We calculated the density and volume per atom of 17 crystals of space group C2 with PBEsol, using SIESTA, and collect the results here. The mean atomic mass is not a result of the calculations. It follows directly from the formula.

```
crystal,density (g/cm³),volume per atom (Å³),mean atomic mass (u)
SiO2,1.978,16.8,20.03
V2FeCuO7,4.292,11.7,30.30
Al8CoCu3,4.517,14.3,38.79
B5Sb2AsN2,5.753,11.6,40.05
Si9Pb,4.547,16.8,46.00
Al5Sb2AsN2,4.309,18.6,48.14
ZnAl4CdSe8,4.408,24.7,65.53
Ga5Sb2AsN2,5.966,19.3,69.51
PtSn3Se2S6,5.259,23.7,75.13
W2MoSi3Ge3,9.933,14.2,85.09
In4B2Sb3As3,5.863,25.3,89.25
In5Sb2AsN2,6.269,24.4,92.06
In2Cu2Te3S,5.830,27.5,96.45
GeSnPb6C4,8.635,23.8,123.55
ZnHg2Te3,8.361,28.1,141.56
CdHg2Te3,8.443,29.4,149.40
TaNb3Bi4,11.805,22.8,161.95
```

Crystals with a larger volume per atom mostly have a higher mean atomic mass as well, though the trend is not strict. One exception is In4B2Sb3As3, with a volume per atom of 25.3 Å³ and a mean atomic mass of 89.25 u, compared with TaNb3Bi4, with a volume per atom of 22.8 Å³ and a mean atomic mass of 161.95 u. Its volume per atom is larger, but its mean atomic mass is lower. Along B5Sb2AsN2 11.6 Å³, Al5Sb2AsN2 18.6 Å³, Ga5Sb2AsN2 19.3 Å³, In5Sb2AsN2 24.4 Å³, where one element moves down its group and the rest stays the same, the volume per atom goes up at every step.